## Mean nearest-neighbour distance and density of crystals that contain hafnium

This entry covers 19 crystals that contain hafnium. Their mean nearest-neighbour distance and density come from PET-OMat-S calculations run in UPET. The mean atomic mass in the table is not a calculated result. It follows directly from the formula.

| crystal | mean atomic mass (u) | mean nearest-neighbour distance (Å) | density (g/cm³) |
|---|---|---|---|
| HfPd3 (R-3m) | 124.44 | 2.809 | 12.82 |
| HfCrSb2 (P-3m1) | 118.50 | 2.794 | 8.63 |
| HfSeS (Cm) | 96.51 | 2.598 | 6.49 |
| Hf4CN3 (Cmmm) | 96.00 | 2.272 | 13.41 |
| Hf3SnC4 (P-43m) | 87.78 | 2.186 | 8.98 |
| HfSnPb2O6 (Pmm2) | 80.76 | 2.126 | 9.30 |
| ZrHf2C3 (Immm) | 80.71 | 2.325 | 10.55 |
| ZrHf2RuN4 (Pmmm) | 75.66 | 2.215 | 11.04 |
| ZrHf3Nb2C3N3 (Pm) | 74.21 | 2.238 | 10.37 |
| HfO2 (P3_221) | 70.16 | 1.950 | 4.69 |
| HfNb2Mo3N6 (P-62m) | 61.35 | 2.203 | 9.49 |
| Ba2HfTiO6 (P4/mmm) | 59.70 | 2.196 | 7.08 |
| Zr7HfC3N5 (Cm) | 57.70 | 2.294 | 7.71 |
| LiHf2InO6 (Pmm2) | 57.47 | 2.010 | 6.56 |
| ZrHfO4 (C2/m) | 55.62 | 2.071 | 6.43 |
| Ba4ZrHfTi2O12 (I4/mmm) | 55.34 | 2.203 | 6.54 |
| Hf2Si3C5 (P3m1) | 50.13 | 1.965 | 6.56 |
| HfTiO4 (P2_1) | 48.39 | 1.993 | 7.43 |
| HfTiAl3C4 (P-6m2) | 39.48 | 2.075 | 5.76 |

The largest mean nearest-neighbour distance belongs to HfPd3, and the smallest to HfO2. The mean nearest-neighbour distance mostly rises along with the mean atomic mass. It does not hold for Hf3SnC4 and Zr7HfC3N5. Here the crystal with the higher mean atomic mass, Hf3SnC4 (87.78 u against 57.70 u), is also the one whose mean nearest-neighbour distance is smaller (2.186 Å against 2.294 Å).